For 14 crystals of space group Pm-3n, the density of states near the Fermi level and lattice parameter a were computed at the r2SCAN level with VASP. The table gives the results. No calculation was needed for the mean atomic mass, which follows from the formula.

\begin{tabular}{lrrr}
\hline
crystal & mean atomic mass (u) & DOS within 0.2 eV of the Fermi level (states/eV per atom) & a (Å) \\
\hline
V3Au & 87.45 & 1.63 & 4.845 \\
Cr3Pt & 87.77 & 1.46 & 4.630 \\
Cr3Ir & 87.05 & 1.43 & 4.605 \\
V3Si & 45.23 & 1.42 & 4.683 \\
Nb3Au & 118.92 & 1.40 & 5.214 \\
Ta3Au & 184.95 & 1.36 & 5.214 \\
Ti3Ir & 83.96 & 1.25 & 5.000 \\
Hf3Pt & 182.64 & 1.06 & 5.369 \\
Ta3Ge & 153.87 & 1.00 & 5.151 \\
TcW3 & 162.13 & 0.87 & 4.983 \\
Cr3Si & 46.02 & 0.65 & 4.472 \\
Nb3Ir & 117.73 & 0.57 & 5.147 \\
Fe3As & 60.61 & 0.57 & 4.623 \\
W & 183.84 & 0.27 & 5.060 \\
\hline
\end{tabular}

No crystal in the table exceeds the lattice parameter a of Hf3Pt, and none falls below that of Cr3Si. Crystals with a higher mean atomic mass mostly have a larger lattice parameter a as well. An exception appears between W (mean atomic mass 183.84 u, lattice parameter a 5.060 Å) and Nb3Au (mean atomic mass 118.92 u, lattice parameter a 5.214 Å). The mean atomic mass is higher for W, but its lattice parameter a is smaller.